Below are 14 films that contain tungsten with their surface energy and density of states near the Fermi level. The values come from calculations with PBEsol, run in Quantum ESPRESSO 7.5.

| crystal | crystal structure | film | surface energy (J/m²) | DOS within 0.2 eV of the Fermi level (states/eV per atom) |
|---|---|---|---|---|
| WP2(110) | C2/m | 11.6 Å | 1.60 | 0.468 |
| W2Mo5(001) | C2/m | 15.5 Å | 3.69 | 0.734 |
| RuWO5(010) | Amm2 | 9.8 Å | 0.95 | 0.301 |
| NbWC2(110) | P4/mmm | 6.6 Å | 1.63 | 0.575 |
| WMo6(11-20) | R-3 | 11.7 Å | 3.34 | 0.725 |
| TaWN2(11-20) | P-6m2 | 5.8 Å | 2.56 | 0.578 |
| WMoN2(100) | Imm2 | 4.3 Å | 2.33 | 0.668 |
| WMo3(0001) | R-3m | 5.4 Å | 3.56 | 1.190 |
| VW2Si6(001) | Immm | 9.5 Å | 3.05 | 0.534 |
| WP(100) | I4_1md | 8.0 Å | 2.59 | 0.506 |
| W2Mo(001) | Fmmm | 6.7 Å | 3.62 | 0.896 |
| VW2(001) | Fmmm | 19.5 Å | 3.30 | 0.637 |
| HfFe2W(110) | P4/mmm | 6.4 Å | 2.39 | 0.757 |
| NbWMo(11-20) | P3m1 | 9.0 Å | 3.06 | 0.722 |

WMo3(0001) has the highest density of states near the Fermi level in the table, 1.190 states/eV per atom. RuWO5(010) has the lowest density of states near the Fermi level, 0.301 states/eV per atom. The surface energy and the density of states near the Fermi level tend to go together. A higher surface energy usually comes with a higher density of states near the Fermi level.

This does not hold for VW2(001) and HfFe2W(110). VW2(001) has the higher surface energy of the two, 3.30 J/m² against 2.39 J/m². Its density of states near the Fermi level of 0.637 states/eV per atom is lower than the 0.757 states/eV per atom of HfFe2W(110). The mean density of states near the Fermi level is 0.823 states/eV per atom for the 6 crystals that contain molybdenum and 0.544 states/eV per atom for the rest.